# Crystals of space group C222: calculated maximum zone-centre phonon frequency without LO shift, Young's modulus and transverse speed of sound

For 21 crystals of space group C222, we calculated the maximum zone-centre phonon frequency without LO shift, Young's modulus and transverse speed of sound with SevenNet-0, using SevenNet 0.13.0. The results are given below.

| crystal | max. phonon at Γ, no LO shift (cm⁻¹) | Young's modulus (GPa) | transverse speed of sound (km/s) |
|---|---|---|---|
| Ta2WSi6 | 376 | 174.4 | 2.650 |
| HfTa2Si6 | 356 | 163.0 | 2.662 |
| ZrHfGe2O8 | 838 | 138.8 | 2.952 |
| Zr2HfSiO8 | 830 | 134.7 | 2.994 |
| W2MoSi6 | 326 | 115.8 | 2.193 |
| TaNbV2O8 | 811 | 113.2 | 2.760 |
| Fe5Ni3 | 281 | 111.1 | 2.222 |
| WMo2Si6 | 335 | 109.0 | 2.288 |
| Al6P5N | 440 | 96.3 | 3.826 |
| Ga6P5N | 341 | 79.2 | 2.674 |
| ZrHfNb2O8 | 658 | 77.4 | 2.174 |
| In6AsP5 | 321 | 71.0 | 2.411 |
| Zr2HfNbO8 | 643 | 68.6 | 2.077 |
| In6P5N | 374 | 60.8 | 2.169 |
| Zr2GeO6 | 943 | 44.4 | 2.376 |
| Al8NiCuIr2 | 310 | 35.0 | 1.365 |
| AlIn3Tl2Sb6 | 255 | 28.8 | 1.351 |
| CoAuSn8 | 161 | 26.6 | 1.072 |
| AlIn3Au2Sb6 | 274 | 22.8 | 1.141 |
| AuPdSn8 | 125 | 22.3 | 0.982 |
| CuAuSn8 | 131 | 21.4 | 0.975 |

Where the transverse speed of sound is higher, the maximum zone-centre phonon frequency without LO shift is usually higher too. Compared with Zr2HfNbO8, In6AsP5 has a higher transverse speed of sound (2.411 km/s against 2.077 km/s) but a lower maximum zone-centre phonon frequency without LO shift (321 cm⁻¹ against 643 cm⁻¹), contrary to the trend.